### Results for crystals that contain zirconium: formation energy and volume per atom

For 17 crystals that contain zirconium we compute the formation energy and volume per atom with vdW-DF-C09 in SIESTA. The table gives the values. The mean atomic mass does not come from the calculations. It follows from the formula.

| crystal | structure | formation energy (eV/atom) | volume per atom (Å³) | mean atomic mass (u) |
|---|---|---|---|---|
| BaZrAl4Si4 | P2/m | −0.2380 | 20.759 | 44.9 |
| BaZrAl4SiGe3 | Pm | −0.2804 | 21.439 | 58.2 |
| ZrGaIn7Se7 | P3m1 | −0.3931 | 27.796 | 94.8 |
| ZrHf2SnTe8 | P2/m | −0.6475 | 30.417 | 132.3 |
| SrZrTe6 | Amm2 | −0.7406 | 29.843 | 118.1 |
| ZrTiSi2 | Pmn2_1 | −0.9087 | 16.103 | 48.8 |
| ZrTiC2 | Pmmn | −0.9525 | 11.449 | 40.8 |
| ZrHf2Se2S4 | C2/m | −1.7017 | 22.587 | 81.6 |
| ZrTi3N4 | Pm-3m | −2.2310 | 10.127 | 36.4 |
| Zr3HfN4 | Cmmm | −2.2551 | 11.809 | 63.5 |
| SrZrSnPbO6 | P4/mmm | −2.5812 | 14.031 | 60.1 |
| ZrTiPb2O6 | P4mm | −2.6832 | 13.412 | 64.9 |
| ZrNF | half-Heusler | −2.7049 | 11.540 | 41.4 |
| BaSrZrTiO6 | Pmm2 | −3.6078 | 13.421 | 46.0 |
| Ba2ZrTiO6 | Fm-3m | −3.6263 | 13.615 | 51.0 |
| SrZrO3 | P4/mbm | −3.6286 | 13.861 | 45.4 |
| SrZrO3 | I4/mcm | −3.6363 | 13.817 | 45.4 |

In most cases a larger volume per atom comes with a higher mean atomic mass. A case that does not fit is the comparison of BaZrAl4Si4 (volume per atom 20.759 Å³, mean atomic mass 44.9 u) with Zr3HfN4 (volume per atom 11.809 Å³, mean atomic mass 63.5 u), where the larger volume per atom is accompanied by a lower mean atomic mass. ZrHf2SnTe8 has the largest volume per atom in the table (30.417 Å³), and ZrTi3N4 has the smallest volume per atom (10.127 Å³). The mean volume per atom is 11.159 Å³ among the 3 crystals that contain nitrogen and 18.754 Å³ among the others.